# Calculated change in volume per atom, distance to the site's neighbours and maximum gap near the Fermi level of point defects in crystals that contain boron

The table lists the change in volume per atom, distance to the site's neighbours and maximum gap near the Fermi level of 11 point defects in crystals that contain boron, calculated with r2SCAN in VASP 6.6.1.

```
crystal  crystal structure                      defect  change in volume (%)  mean distance to neighbours (Å)  max. gap near the Fermi level (eV)
ZrBN2Cl              I-4m2   C-doped, cell of 25 atoms                   1.4                           1.4533                               1.352
B6O                   R-3m                       25% N                   0.5                           1.4734                               1.317
BN                wurtzite   O-doped, cell of 36 atoms                   0.6                           1.6711                               5.603
B6AsP5                  Cm   C-doped, cell of 36 atoms                  -2.7                           1.7119                               1.290
Al3B5N8                 Cm  Zn-doped, cell of 32 atoms                   0.2                           1.8962                               3.439
BP             zinc blende   S-doped, cell of 54 atoms                  -0.1                           1.9915                               1.356
B5As2P3               Imm2                     6.67% S                   0.0                           2.0193                               1.120
AlBAs2                  Cm  Si-doped, cell of 32 atoms                   2.5                           2.3806                               0.521
Al3BAs4                R3m  Zn-doped, cell of 32 atoms                  -0.4                           2.4109                               0.574
Al5B2P7               Imm2  In-doped, cell of 28 atoms                   1.6                           2.4910                               1.067
Ga3B4P7              I-4m2                      25% Sn                  13.1                           2.5314                               0.353
```

With 5.603 eV, O-doped BN showed the largest maximum gap near the Fermi level of all entries. At the other end, the maximum gap near the Fermi level of Ga3B4P7 with 25% Sn was 0.353 eV. The distance to the site's neighbours tended to be smaller where the maximum gap near the Fermi level was larger, with some exceptions.

An exception was Zn-doped Al3B5N8, whose maximum gap near the Fermi level of 3.439 eV exceeded the 1.317 eV of B6O with 25% N, while its distance to the site's neighbours of 1.8962 Å was larger than the 1.4734 Å of B6O with 25% N. O-doped BN and C-doped ZrBN2Cl also ran counter to the tendency, in that O-doped BN had a larger maximum gap near the Fermi level than C-doped ZrBN2Cl (5.603 eV and 1.352 eV, respectively) but a distance to the site's neighbours that was larger (1.6711 Å compared with 1.4533 Å). A similar maximum gap near the Fermi level did not imply a similar distance to the site's neighbours: C-doped ZrBN2Cl (1.352 eV) and S-doped BP (1.356 eV) had values of distance to the site's neighbours of 1.4533 Å and 1.9915 Å, respectively. Averaged over the 3 crystals that contain nitrogen, the maximum gap near the Fermi level was 3.465 eV, whereas the average over the rest was 0.950 eV.